### Table of Poisson's ratio, longitudinal speed of sound and effective electron mass: crystals that contain nitrogen

Calculations with PBEsol in the unnamed plane-wave code give the Poisson's ratio, longitudinal speed of sound and effective electron mass of the 10 crystals that contain nitrogen collected in the table.

| crystal | Poisson's ratio | longitudinal speed of sound (km/s) | electron mass (mₑ) |
|---|---|---|---|
| Sc3In2N5 (C2/m) | 0.2469 | 7.6 | 0.5 |
| ScInN2 (Imma) | 0.2526 | 7.3 | 0.1 |
| AlGa2N3 (I-4m2) | 0.2613 | 8.1 | 0.2 |
| Mg2SiGeN4 (P2_1) | 0.2636 | 8.7 | 0.3 |
| ScInN2 (Fd-3m) | 0.2641 | 7.2 | 0.3 |
| AlGaInN3 (P3m1) | 0.2912 | 7.0 | 0.1 |
| Ge3N4 (P6_3/m) | 0.3134 | 7.5 | 0.2 |
| Si2GeSn3N8 (Pm) | 0.3443 | 6.5 | 0.2 |
| ZrCdN2 (P3m1) | 0.3506 | 6.0 | 0.3 |
| Ti2N2O (Cmc2_1) | 0.3756 | 7.0 | 0.9 |

The highest Poisson's ratio in the table belongs to Ti2N2O, at 0.3756, and the lowest to Sc3In2N5, at 0.2469. Crystals with a higher longitudinal speed of sound mostly have a lower Poisson's ratio. The tendency has exceptions. One is Mg2SiGeN4, which has a higher longitudinal speed of sound than Sc3In2N5 (8.7 km/s against 7.6 km/s) but a Poisson's ratio of 0.2636, higher than the 0.2469 of Sc3In2N5. Compare Sc3In2N5 and Ge3N4. Their longitudinal speed of sound is almost equal, at 7.6 km/s and 7.5 km/s, whereas the Poisson's ratio is 0.2469 for the one and 0.3134 for the other.